Calculations with G0W0@PBE in VASP 6.6.1 yielded the minimum direct gaps of 7 crystals of space group P2, which are listed below. Prior to these calculations, the geometries were relaxed with PBEsol. Only the mean atomic mass is taken directly from the formula rather than from the calculations.

\begin{tabular}{lrr}
\hline
crystal & mean atomic mass (u) & minimum direct gap (eV) \\
\hline
MgZnTe2O8 & 39 & 3.20 \\
SiGeSnPbO8 & 46 & 2.01 \\
NbIn2SbO8 & 48 & 4.08 \\
MgZnW2O8 & 49 & 4.75 \\
HfSiGePbO8 & 51 & 2.66 \\
YScTa2O8 & 52 & 5.99 \\
TaNbIn2O8 & 53 & 5.13 \\
\hline
\end{tabular}

In general, a higher mean atomic mass is accompanied by a larger minimum direct gap. An exception is HfSiGePbO8: its mean atomic mass (51 u) is higher than that of NbIn2SbO8 (48 u), yet its minimum direct gap (2.66 eV) is smaller than that of NbIn2SbO8 (4.08 eV).